Crystals that contain aluminium: longitudinal speed of sound, volume per atom and shear modulus

Entries: 8 crystals that contain aluminium. For each, longitudinal speed of sound, volume per atom and shear modulus as calculated with PBE (unnamed code).

| crystal | longitudinal speed of sound (km/s) | volume per atom (Å³) | shear modulus (GPa) |
|---|---|---|---|
| AlInBiAs (Pm) | 3.56 | 31.12 | 22 |
| Al2Ga2Sb3As (Pm) | 4.44 | 28.32 | 31 |
| AlGaSbAs (Pm) | 4.61 | 26.74 | 32 |
| Al3SbAs2 (Pm) | 5.30 | 25.57 | 35 |
| HfTiAlCuO6 (R3) | 6.26 | 10.57 | 63 |
| AlIn3N4 (Pm) | 6.03 | 14.55 | 64 |
| TiNbAl2Ru4 (R-3m) | 6.43 | 14.45 | 103 |
| LaAlO3 (cubic perovskite) | 7.53 | 11.08 | 128 |

Crystals with a higher longitudinal speed of sound mostly have a higher shear modulus as well. Exception: HfTiAlCuO6 has the higher longitudinal speed of sound (6.26 km/s vs 6.03 km/s for AlIn3N4), but its shear modulus is lower (63 GPa vs 64 GPa). Averaged over the 4 crystals that contain arsenic, the longitudinal speed of sound is 4.48 km/s. Over the rest it is 6.56 km/s.

Calculations like these say nothing about whether each crystal can actually be made. Some of them exist only on paper.